Crystals of space group Im-3m: density, net spin moment per atom and lattice parameter a

We calculated density, net spin moment per atom and lattice parameter a for 9 crystals of space group Im-3m. The method was PBE. The program was GPAW. The results are listed below. Mean atomic masses were not calculated by the method. They are taken from the formula.

```
crystal   density (g/cm³)  mean atomic mass (u)  net moment per atom (μB)  a (Å)
Fe7Co               8.067                 56.23                       2.3   5.70
Fe5Pt3             13.011                108.06                       2.0   6.04
Mn3Fe5              8.170                 55.50                       1.7   5.65
CoRu7              11.430                 95.80                       0.6   6.06
HfAl3Co4            8.022                 61.90                       0.1   5.90
Zn4Fe3Cu            7.922                 61.58                       0.0   5.91
MnGa4               6.260                 66.77                       0.0   5.62
Mn3Zn4Cu            7.500                 61.23                       0.0   6.01
Zn4Cr3Cu            7.101                 60.13                       0.0   6.08
```

The mean net spin moment per atom is 1.5 μB for the 4 crystals that contain iron. For the remaining crystals it is 0.1 μB. Crystals with a larger net spin moment per atom mostly have a higher density as well. Fe7Co and CoRu7 run against this tendency. The net spin moment per atom of Fe7Co is larger, at 2.3 μB against 0.6 μB. Yet its density is lower, at 8.067 g/cm³ against 11.430 g/cm³.